Calculated Fermi velocity, density of states near the Fermi level, lattice parameter a and density of crystals with the zinc-blende structure

We calculated the Fermi velocity, density of states near the Fermi level, lattice parameter a and density of 8 crystals with the zinc-blende structure using r2SCAN as implemented in VASP 6.6.1. The table below collects the values.

```json
[
  {"crystal": "GdS", "mean Fermi velocity (×10⁵ m/s)": 2.617, "DOS within 0.2 eV of the Fermi level (states/eV per atom)": 1.0, "a (Å)": 6.2016, "density (g/cm³)": 5.272},
  {"crystal": "NbP", "mean Fermi velocity (×10⁵ m/s)": 3.100, "DOS within 0.2 eV of the Fermi level (states/eV per atom)": 1.1, "a (Å)": 5.5643, "density (g/cm³)": 4.776},
  {"crystal": "TaSn", "mean Fermi velocity (×10⁵ m/s)": 3.263, "DOS within 0.2 eV of the Fermi level (states/eV per atom)": 1.0, "a (Å)": 6.2918, "density (g/cm³)": 7.991},
  {"crystal": "InS", "mean Fermi velocity (×10⁵ m/s)": 4.716, "DOS within 0.2 eV of the Fermi level (states/eV per atom)": 0.6, "a (Å)": 6.2491, "density (g/cm³)": 3.998},
  {"crystal": "YS", "mean Fermi velocity (×10⁵ m/s)": 5.759, "DOS within 0.2 eV of the Fermi level (states/eV per atom)": 0.5, "a (Å)": 6.1111, "density (g/cm³)": 3.521},
  {"crystal": "CoSi", "mean Fermi velocity (×10⁵ m/s)": 6.063, "DOS within 0.2 eV of the Fermi level (states/eV per atom)": 0.5, "a (Å)": 5.0510, "density (g/cm³)": 4.485},
  {"crystal": "ZrN", "mean Fermi velocity (×10⁵ m/s)": 6.938, "DOS within 0.2 eV of the Fermi level (states/eV per atom)": 0.3, "a (Å)": 4.9614, "density (g/cm³)": 5.723},
  {"crystal": "RhGe", "mean Fermi velocity (×10⁵ m/s)": 8.835, "DOS within 0.2 eV of the Fermi level (states/eV per atom)": 0.4, "a (Å)": 5.4558, "density (g/cm³)": 7.180}
]
```

At one end of the range was TaSn, with a lattice parameter a of 6.2918 Å. At the other was ZrN, with 4.9614 Å. Crystals with a higher Fermi velocity mostly had a smaller lattice parameter a. One exception was TaSn compared with GdS. Its Fermi velocity was higher, at 3.263 ×10⁵ m/s versus 2.617 ×10⁵ m/s, but its lattice parameter a, at 6.2918 Å, was larger than the 6.2016 Å of GdS.